## Films with (10-10) faces: calculated minimum direct gap, surface energy and electron affinity

Listed below are 7 films with (10-10) faces with their minimum direct gap, surface energy and electron affinity, all calculated with PBE using GPAW with local orbitals.

```
crystal	crystal structure	film	minimum direct gap (eV)	surface energy (J/m²)	electron affinity (eV)
HgS(10-10)	wurtzite	11.0 Å	0.50	0.2	5.1
CdTe(10-10)	wurtzite	12.1 Å	1.25	0.2	4.1
CdS(10-10)	wurtzite	10.9 Å	1.48	0.4	4.5
GaSb(10-10)	wurtzite	15.2 Å	0.47	0.4	3.8
InP(10-10)	wurtzite	14.5 Å	0.90	0.5	4.2
AlAs(10-10)	wurtzite	7.0 Å	1.79	0.6	3.6
AlN(10-10)	P6_3/mmc	5.7 Å	1.83	1.9	3.2
```

Of all entries, AlN(10-10) has the largest minimum direct gap (1.83 eV) and GaSb(10-10) the smallest minimum direct gap (0.47 eV). In general, the surface energy is higher where the minimum direct gap is larger. Compared with GaSb(10-10), CdTe(10-10) goes against the tendency. Its minimum direct gap is larger (1.25 eV against 0.47 eV), but its surface energy is lower (0.2 J/m² against 0.4 J/m²).